### Computed data for point defects in crystals that contain tellurium: change in volume per atom and distance to the site's neighbours

Listed below are the change in volume per atom and distance to the site's neighbours of 9 point defects in crystals that contain tellurium. All values were calculated with PBE in VASP 6.6.1.

| crystal | crystal structure | defect | change in volume (%) | mean distance to neighbours (Å) |
|---|---|---|---|---|
| Zn4Te3S | P-43m | 12.5% Cu | -1.950 | 2.533 |
| ZnCdHg2Te4 | Pmm2 | 6.25% As | -1.939 | 2.542 |
| ZnCdTeSe | R3m | 25% Al | 2.086 | 2.598 |
| B2Te5 | I4/m | 25% Zn | 0.172 | 2.625 |
| Zn5HgTe4Se2 | P3m1 | 25% Sb | -1.269 | 2.671 |
| PtTeSe | P3m1 | Bi-doped, cell of 27 atoms | 4.022 | 2.791 |
| HgZnTe2 | P3m1 | 11.1% Ga | 1.115 | 2.812 |
| ZnHgTeSe | R3m | In-doped, cell of 28 atoms | 2.604 | 2.877 |
| CdTe | wurtzite | 25% Bi, −3% biaxial strain in the (0001) plane | 2.881 | 2.960 |

Crystals with a larger distance to the site's neighbours tend to have a larger change in volume per atom. Zn5HgTe4Se2 with 25% Sb runs against this tendency: its distance to the site's neighbours is larger than that of ZnCdTeSe with 25% Al (2.671 Å vs. 2.598 Å), but its change in volume per atom is smaller (-1.269 % vs. 2.086 %). The change in volume per atom is largest for Bi-doped PtTeSe (4.022 %) and smallest for Zn4Te3S with 12.5% Cu (-1.950 %). For the 6 crystals that contain zinc, the mean change in volume per atom is 0.108 %, compared with 2.358 % for the rest.